# Computed band gap and in-plane Young's modulus of single layers that contain sulfur

The values in the table were obtained from PBE calculations in the unnamed plane-wave code and cover the band gap and in-plane Young's modulus of 13 single layers that contain sulfur.

| crystal | band gap (eV) | in-plane Young's modulus (N/m) |
|---|---|---|
| WMo2Te3S3 | 1.010 | 102.9 |
| ZrSn3SeS7 | 0.635 | 55.5 |
| As2S3 | 1.020 | 35.9 |
| NbMoS4 | 0.000 | 106.0 |
| TaNbW2S8 | 0.000 | 116.8 |
| TaS2 | 0.000 | 103.1 |
| In4Te2SeS | 1.261 | 42.5 |
| NbSeS | 0.000 | 84.4 |
| HfSn3SeS7 | 0.694 | 59.1 |
| Ga2In2Te2SeS | 1.227 | 49.5 |
| Ta3Se2S4 | 0.000 | 98.6 |
| TiSn3SeS7 | 0.527 | 57.3 |
| GaInS2 | 1.747 | 61.4 |

Although their in-plane Young's modulus was almost equal, at 102.9 N/m for WMo2Te3S3 and 103.1 N/m for TaS2, the band gap differed clearly, with 1.010 eV for WMo2Te3S3 and 0.000 eV for TaS2. Across the table, the band gap was generally smaller for crystals whose in-plane Young's modulus was higher.

Comparing WMo2Te3S3 with TiSn3SeS7 went against the tendency: the in-plane Young's modulus of WMo2Te3S3 was higher (102.9 N/m against 57.3 N/m), yet its band gap was larger (1.010 eV against 0.527 eV). The 3 crystals that contain indium had a mean band gap of 1.412 eV, against 0.389 eV for the remaining crystals.